Calculated maximum shift of a host atom, outward shift of the neighbours and defect formation energy for point defects in crystals that contain lanthanum

The table covers 9 point defects in crystals that contain lanthanum. For each one it lists the maximum shift of a host atom, outward shift of the neighbours and defect formation energy, as calculated in UPET with PET-MAD-S 1.6.

```
crystal,crystal structure,defect,max. shift of a host atom (Å),mean outward shift of neighbours (Å),defect formation energy (eV)
La4BiSb3,Pm-3m,"La vacancy (next to 2 Bi and 4 Sb), cell of 31 atoms",0.069,0.057,5.130
LaY2ScO6,R3,"Sc-on-Y antisite (site 2 of 2), cell of 40 atoms",0.136,-0.102,-0.156
LaPd2As2,I4/mmm,"Pd-on-La antisite, cell of 25 atoms",0.175,0.010,4.299
LaCuSb2,P4/nmm,"La vacancy, cell of 31 atoms",0.240,-0.079,4.288
LaPd2Sb2,P4/nmm,"Sb-on-Pd antisite (4-fold site), cell of 30 atoms",0.275,0.252,2.266
La2BiO2,I4/mmm,"Bi vacancy, cell of 24 atoms",0.311,-0.042,0.873
LaIr2,cubic Laves,"La vacancy, cell of 23 atoms",0.476,-0.061,1.381
LaYSi,I4/mmm,"Y vacancy, cell of 29 atoms",0.535,-0.118,0.512
La2Au5Pd5,P-3m1,"La vacancy, cell of 35 atoms",0.667,-0.040,4.521
```

A larger outward shift of the neighbours usually goes with a higher defect formation energy in this table. This is a tendency, and it has exceptions. A counterexample is the Sb-on-Pd antisite in LaPd2Sb2, which has a larger outward shift of the neighbours than the La vacancy in La2Au5Pd5 (0.252 Å against −0.040 Å) and still a defect formation energy that is lower (2.266 eV against 4.521 eV). The mean defect formation energy is 3.895 eV for the 3 crystals that contain antimony and 1.905 eV for all the others.